## Table: electron affinity, ionisation energy and minimum direct gap for films that contain aluminium

I calculated the electron affinity, ionisation energy and minimum direct gap of 9 films that contain aluminium with HSE06 in the unnamed code. The results are in the table. The crystal structures had been relaxed with PBEsol before these calculations.

```
crystal             crystal structure                     film  electron affinity (eV)  ionisation energy (eV)  minimum direct gap (eV)
NbAlO4(100)                      P2_1                    4.9 Å                     4.2                     8.7                    4.538
AlP(110)                  zinc blende                   11.6 Å                     4.3                     6.3                    2.407
AlInSbAs(11-20)                  P3m1                   10.8 Å                     3.8                     5.3                    1.571
AlGa2SbAs2(11-20)                P3m1                    8.2 Å                     3.9                     5.3                    1.831
Al2GaSb3(11-20)                  P3m1                   10.9 Å                     4.1                     5.1                    1.399
Al2Ga3InSb6(10-10)               P31m                   13.1 Å                     3.8                     5.1                    1.548
AlGaInSb3(100)                   Imm2                    8.9 Å                     3.8                     5.0                    1.254
GaAlN2(110)                         –   8 Å, Al at the surface                     2.7                     4.8                    2.986
Al4SbAs3(10-10)                     –  14 Å, Sb at the surface                     3.6                     4.8                    1.396
```

As a tendency, a higher ionisation energy goes with a larger electron affinity. AlInSbAs(11-20) and Al2GaSb3(11-20) go against this. The ionisation energy of AlInSbAs(11-20) is higher (5.3 eV against 5.1 eV), but its electron affinity is smaller (3.8 eV against 4.1 eV). The electron affinity ranges from 2.7 eV for GaAlN2(110) to 4.3 eV for AlP(110).